**Crystals that contain zirconium: minimum optical phonon frequency and Poisson's ratio**

The minimum optical phonon frequency and Poisson's ratio of 17 crystals that contain zirconium were computed at the LDA level with SIESTA 5.4.2. The table below collects the results.

```
crystal         structure  min. optical phonon at Γ (cm⁻¹)  Poisson's ratio
Ba2ZrSnO6          P4/mmm                               94            0.238
BaZrN2               R-3m                               69            0.238
ZrCoAs       half-Heusler                              228            0.276
ZrPtGe       half-Heusler                              184            0.331
ZrS               WC type                              323            0.247
Zr2BrN2Cl             R3m                              100            0.302
ZrGeO4               Cmmm                               98            0.298
ZrTiS4              P-3m1                               43            0.197
Sr2ZrSnO6            C2/m                               71            0.310
Zr4CoIr3Sb4         P-43m                              102            0.303
ZrCoP        half-Heusler                              277            0.289
ZrMoCN                R3m                              153            0.262
ZrTe2           CdI2 type                              104            0.224
ZrPbN2               R-3m                               46            0.242
ZrS2            CdI2 type                              165            0.216
ZrZnAg2           Heusler                              132            0.383
Zr3CN                 R3c                              135            0.287
```

The highest minimum optical phonon frequency was found for ZrS, at 323 cm⁻¹. The lowest minimum optical phonon frequency belonged to ZrTiS4, at 43 cm⁻¹. The minimum optical phonon frequency showed no clear dependence on Poisson's ratio across the table. ZrCoP and Zr3CN had nearly the same Poisson's ratio (0.289 and 0.287), but their minimum optical phonon frequency differed clearly (277 cm⁻¹ against 135 cm⁻¹).